The table below lists the maximum shift of a host atom and outward shift of the neighbours of 13 point defects in crystals that contain tellurium, all calculated with PBE in VASP 6.6.1.

```json
[
  {"crystal": "BiSbTe2Se", "crystal structure": "–", "defect": "Se vacancy, sheet, cell of 34 atoms", "max. shift of a host atom (Å)": 0.174, "mean outward shift of neighbours (Å)": -0.070},
  {"crystal": "PtTeSe", "crystal structure": "P3m1", "defect": "Se vacancy, cell of 26 atoms", "max. shift of a host atom (Å)": 0.096, "mean outward shift of neighbours (Å)": 0.055},
  {"crystal": "CdHg2Te3", "crystal structure": "C2", "defect": "Hg-on-Cd antisite, −1.2% biaxial strain in the (001) plane, cell of 24 atoms", "max. shift of a host atom (Å)": 0.065, "mean outward shift of neighbours (Å)": 0.007},
  {"crystal": "LaTe3", "crystal structure": "–", "defect": "Te vacancy (6-fold site), sheet, cell of 31 atoms", "max. shift of a host atom (Å)": 0.076, "mean outward shift of neighbours (Å)": 0.040},
  {"crystal": "Pt3Te5Se", "crystal structure": "R3", "defect": "Se-on-Te antisite (site 1 of 3), cell of 36 atoms", "max. shift of a host atom (Å)": 0.044, "mean outward shift of neighbours (Å)": -0.031},
  {"crystal": "MgZnTe2", "crystal structure": "Pmn2_1", "defect": "Zn-on-Te antisite (next to 3 Mg and 1 Zn), cell of 32 atoms", "max. shift of a host atom (Å)": 1.212, "mean outward shift of neighbours (Å)": 0.191},
  {"crystal": "ZnCdTe2", "crystal structure": "P-4m2", "defect": "Te-on-Cd antisite, cell of 32 atoms", "max. shift of a host atom (Å)": 0.302, "mean outward shift of neighbours (Å)": 0.166},
  {"crystal": "Mg2Hg3Te4S", "crystal structure": "Cm", "defect": "S-on-Te antisite (site 2 of 4), cell of 30 atoms", "max. shift of a host atom (Å)": 0.364, "mean outward shift of neighbours (Å)": -0.218},
  {"crystal": "In2TeC", "crystal structure": "R3m", "defect": "In vacancy (3-fold site), cell of 27 atoms", "max. shift of a host atom (Å)": 0.543, "mean outward shift of neighbours (Å)": 0.543},
  {"crystal": "Cd8Te6SeS", "crystal structure": "Pmm2", "defect": "Cd vacancy (next to 2 Se and 2 Te), cell of 31 atoms", "max. shift of a host atom (Å)": 0.304, "mean outward shift of neighbours (Å)": -0.211},
  {"crystal": "ZnCd2TeSeS", "crystal structure": "Pmm2", "defect": "Zn vacancy (next to 2 S and 2 Te), cell of 23 atoms", "max. shift of a host atom (Å)": 0.203, "mean outward shift of neighbours (Å)": -0.081},
  {"crystal": "EuPbTe2", "crystal structure": "R-3m", "defect": "Pb-on-Eu antisite, cell of 28 atoms", "max. shift of a host atom (Å)": 0.016, "mean outward shift of neighbours (Å)": 0.015},
  {"crystal": "Pb4TeSeS2", "crystal structure": "P2/m", "defect": "S vacancy (site 2 of 2), cell of 31 atoms", "max. shift of a host atom (Å)": 0.043, "mean outward shift of neighbours (Å)": -0.011}
]
```

The largest outward shift of the neighbours in this set belongs to the In vacancy in In2TeC (0.543 Å). The smallest belongs to the S-on-Te antisite in Mg2Hg3Te4S (-0.218 Å). For these crystals, outward shift of the neighbours and maximum shift of a host atom vary largely independently of each other. Averaged over the 4 crystals that contain sulfur, the outward shift of the neighbours is -0.130 Å. For the remaining crystals it is 0.102 Å.